Calculated distance to the site's neighbours and change in volume per atom of point defects in crystals that contain lithium

Listed below are the distance to the site's neighbours and change in volume per atom of 12 point defects in crystals that contain lithium. All values were obtained from calculations with r2SCAN in VASP.

```
crystal    crystal structure                      defect  mean distance to neighbours (Å)  change in volume (%)
Na2LiAlH6              Fm-3m  Pb-doped, cell of 40 atoms                            2.136                14.423
Li5NCl2                 R-3m  Si-doped, cell of 32 atoms                            2.400                 9.936
Li2CN2                I4/mmm   S-doped, cell of 45 atoms                            1.617                 4.132
Li2CuO2                 Immm  Au-doped, cell of 25 atoms                            2.022                 3.107
LiNbO2              P6_3/mmc                    12.5% Na                            2.202                 2.117
LiO                 P6_3/mmc  Be-doped, cell of 32 atoms                            1.891                 1.734
Li2AgP              P6_3/mmc                    6.25% Cd                            2.910                 1.688
LiSb                  P4/mmm  Ga-doped, cell of 32 atoms                            3.155                 1.327
LiMgPdSn               F-43m                    12.5% In                            2.802                 0.794
LiBr                wurtzite  Cu-doped, cell of 36 atoms                            2.467                -0.520
LiAl                   Fd-3m                    3.12% Zn                            2.661                -0.647
Na5Li3                 Im-3m  Hf-doped, cell of 32 atoms                            3.384                -4.242
```

- The smallest change in volume per atom is obtained for Hf-doped Na5Li3, with -4.242 %, and the largest for Pb-doped Na2LiAlH6, with 14.423 %.
- As a rule, the crystals with the larger distance to the site's neighbours are those with the smaller change in volume per atom.
- An exception is found in Si-doped Li5NCl2 and Be-doped LiO: Si-doped Li5NCl2 has the larger distance to the site's neighbours of the two (2.400 Å against 1.891 Å), yet its change in volume per atom is larger than that of Be-doped LiO (9.936 % against 1.734 %).